## Calculated formation energy and effective electron mass for crystals that contain tantalum

This table holds formation energy and effective electron mass for 9 crystals that contain tantalum. The values come from PBE calculations run in CP2K. The mean atomic mass needs no calculation, since the formula already fixes it.

```
crystal,structure,formation energy (eV/atom),mean atomic mass (u),electron mass (mₑ)
TaVAl2O8,P2,-2.727,34.49,2.93
Ca2TaBiO6,P2_1/c,-2.420,56.61,0.57
LiTa2AgO6,R3,-2.414,57.27,0.93
Na2TaSbO6,R-3,-2.012,44.47,0.46
Li2TaSbO6,P4/m,-1.987,41.26,0.32
TaInSn2O6,P4/mmm,-1.687,62.92,0.25
K6TaNbSe16,C2,-0.705,73.83,1.07
TaPb2BiS6,C2/m,-0.546,99.67,0.29
TaPb2SbS6,C2/m,-0.503,90.95,0.23
```

- No crystal here exceeds the effective electron mass of TaVAl2O8, which is 2.93 mₑ, and none falls below that of TaPb2SbS6, which is 0.23 mₑ.
- Crystals with a larger effective electron mass mostly have a lower formation energy.
- An exception appears with K6TaNbSe16 (effective electron mass 1.07 mₑ, formation energy -0.705 eV/atom) and Na2TaSbO6 (effective electron mass 0.46 mₑ, formation energy -2.012 eV/atom): the crystal with the larger effective electron mass, K6TaNbSe16, has the higher formation energy.